# Distance to the site's neighbours and substitution energy in a set of point defects in crystals that contain titanium

Here I have collected distance to the site's neighbours and substitution energy for 11 point defects in crystals that contain titanium. All values were calculated with PET-OMAD-S, using UPET.

```
crystal     crystal structure                      defect  mean distance to neighbours (Å)  substitution energy (eV)
Ti6Al16Ir7              Fm-3m  Zr-doped, cell of 29 atoms                           3.0464                    -0.446
Ti2Pd3Si2                 R3m  Hf-doped, cell of 28 atoms                           2.8927                    -0.227
TiCo2             cubic Laves  Hf-doped, cell of 24 atoms                           2.7914                    -0.141
TiTaAl4                  Amm2  Ga-doped, cell of 36 atoms                           2.8022                    -0.057
Hf2Ti2CN3              P4/mmm   S-doped, cell of 32 atoms                           2.4029                     0.028
Ti3Mn8Al                 P3m1  Zr-doped, cell of 36 atoms                           2.8118                     0.381
TiNbSi2                  Immm  Mo-doped, cell of 32 atoms                           2.7484                     0.428
TiNiSi2                  Pmmm  Nb-doped, cell of 32 atoms                           2.6355                     0.566
TiTa2Si2               P4/mbm  Ge-doped, cell of 30 atoms                           2.6182                     0.620
ZrHfTiN3                 P3m1  Nb-doped, cell of 24 atoms                           2.2290                     1.437
TiSi3C4                  P3m1  Al-doped, cell of 32 atoms                           1.9890                     1.541
```

Of all entries, Zr-doped Ti6Al16Ir7 shows the largest distance to the site's neighbours (3.0464 Å) and Al-doped TiSi3C4 the smallest (1.9890 Å). Crystals with a larger distance to the site's neighbours tend to have a lower substitution energy, though not in every case. Zr-doped Ti3Mn8Al and Hf-doped TiCo2 go against this tendency. Zr-doped Ti3Mn8Al has the larger distance to the site's neighbours (2.8118 Å against 2.7914 Å), yet its substitution energy is higher (0.381 eV against -0.141 eV). Taking the 3 crystals that contain aluminium separately, their mean distance to the site's neighbours comes to 2.8868 Å, while the others average 2.5384 Å.